Listed here are 10 crystals of space group C2/m that contain tellurium with their volume per atom and lattice parameter b, calculated with r2SCAN+rVV10 in VASP.

```json
[
  {"crystal": "SnBiSbTe4", "volume per atom (Å³)": 33.5, "b (Å)": 4.3773},
  {"crystal": "Bi4AsTe4Br", "volume per atom (Å³)": 33.4, "b (Å)": 4.3143},
  {"crystal": "GeSnSb4Te8", "volume per atom (Å³)": 31.9, "b (Å)": 4.3007},
  {"crystal": "GeBiSbTe4", "volume per atom (Å³)": 31.9, "b (Å)": 4.2975},
  {"crystal": "Sb4Te3S3", "volume per atom (Å³)": 29.3, "b (Å)": 4.0902},
  {"crystal": "PtSn3Te8", "volume per atom (Å³)": 29.3, "b (Å)": 4.1862},
  {"crystal": "Sn6Te2Se3S", "volume per atom (Å³)": 27.9, "b (Å)": 4.2923},
  {"crystal": "PtMoTe4", "volume per atom (Å³)": 26.0, "b (Å)": 3.7501},
  {"crystal": "VPt2Te6", "volume per atom (Å³)": 25.8, "b (Å)": 3.9615},
  {"crystal": "Ge6Te2Se3S", "volume per atom (Å³)": 23.0, "b (Å)": 4.0251}
]
```

The largest volume per atom in the table is that of SnBiSbTe4, 33.5 Å³. The smallest is that of Ge6Te2Se3S, 23.0 Å³. Where the volume per atom is larger, the lattice parameter b is usually larger too. For PtMoTe4 and Ge6Te2Se3S the order is not as expected. PtMoTe4 has a larger volume per atom (26.0 Å³ against 23.0 Å³) and a smaller lattice parameter b (3.7501 Å against 4.0251 Å). Crystals that contain bismuth (3 of them) have a mean volume per atom of 32.9 Å³, compared with 27.6 Å³ for the others.